Calculated densities of states near the Fermi level of 16 crystals of two elements. Method PBE, program ABINIT. Mean atomic mass: from the formula, not from the calculations.

| crystal | structure | DOS within 0.2 eV of the Fermi level (states/eV per atom) | mean atomic mass (u) |
|---|---|---|---|
| NbO2 | rutile | 0.52 | 41.63 |
| AlGa | Aem2 | 0.17 | 48.35 |
| Fe2Ni | cubic Laves | 0.81 | 56.79 |
| ScGa3 | Cu3Au type | 0.44 | 63.53 |
| SnC | rock salt | 0.46 | 65.36 |
| OsB2 | P6_3/mmc | 0.34 | 70.62 |
| SiSn | rock salt | 0.55 | 73.40 |
| HfNi5 | F-43m | 1.16 | 78.66 |
| IrS2 | rutile | 0.97 | 85.45 |
| NiMo3 | Cu3Au type | 0.86 | 86.64 |
| RhGe | CsCl type | 1.19 | 87.77 |
| Si2Pb | P3m1 | 0.10 | 87.79 |
| HfSi | Pnma | 0.22 | 103.29 |
| MgPt | WC type | 0.46 | 109.69 |
| CuAu | CsCl type | 0.32 | 130.26 |
| CdPt | WC type | 0.54 | 153.75 |

No clear link between density of states near the Fermi level and mean atomic mass appears here. RhGe tops the table in density of states near the Fermi level with 1.19 states/eV per atom, and Si2Pb comes last with 0.10 states/eV per atom.